Computed defect formation energy and maximum shift of a host atom for point defects in crystals that contain sulfur

Calculated defect formation energy and maximum shift of a host atom for 15 point defects in crystals that contain sulfur follow. Method: PBE+D3(BJ), program: VASP 6.6.1.

| crystal | crystal structure | defect | defect formation energy (eV) | max. shift of a host atom (Å) |
|---|---|---|---|---|
| ZrMoS4 | P-6m2 | Zr-on-Mo antisite, cell of 24 atoms | -1.3 | 0.095 |
| Sn2Se3S | P3m1 | Sn-on-S antisite, cell of 24 atoms | 0.9 | 0.237 |
| SnSeS | P2_1/m | Se interstitial, +1.6% biaxial strain in the (100) plane, cell of 25 atoms | 1.2 | 0.518 |
| W2TeS3 | P3m1 | Te vacancy, cell of 23 atoms | 1.6 | 0.122 |
| Sb2S3 | C2/m | Sb vacancy (5-fold site), cell of 29 atoms | 1.8 | 0.893 |
| Pt2TeSeS2 | Pm | Te interstitial, cell of 25 atoms | 2.2 | 2.777 |
| ZrSeS | P-6m2 | Se vacancy, cell of 23 atoms | 2.2 | 0.528 |
| TiSnTe2S2 | P3m1 | Te vacancy (next to 3 Ti), cell of 23 atoms | 2.3 | 0.184 |
| In4TeSe2S | P3m1 | Se vacancy (site 1 of 2), cell of 31 atoms | 2.4 | 0.267 |
| PtSnS4 | P2/m | S-on-Pt antisite, cell of 24 atoms | 2.5 | 0.271 |
| Ga4Se3S | P3m1 | Ga vacancy (site 3 of 4), cell of 31 atoms | 2.7 | 1.171 |
| TaMoSe2S2 | P-6m2 | Ta vacancy, −3% biaxial strain in the (0001) plane, cell of 23 atoms | 2.9 | 0.067 |
| NbMo3S8 | Pmm2 | S vacancy (site 2 of 4), cell of 23 atoms | 3.5 | 0.045 |
| TaW3Se4S4 | P3m1 | S-on-W antisite (site 3 of 3), cell of 36 atoms | 4.7 | 0.141 |
| WMoSe2S2 | P3m1 | W vacancy, cell of 23 atoms | 5.2 | 0.173 |

In this set, maximum shift of a host atom does not follow defect formation energy in any clear way. Mean defect formation energy: 3.8 eV for the 3 crystals that contain tungsten, 1.9 eV for the rest. At the top of the defect formation energy range is the W vacancy in WMoSe2S2 with 5.2 eV. At the bottom is the Zr-on-Mo antisite in ZrMoS4 with -1.3 eV. Neutral defects only. Each energy assumes atoms are exchanged with the pure elements.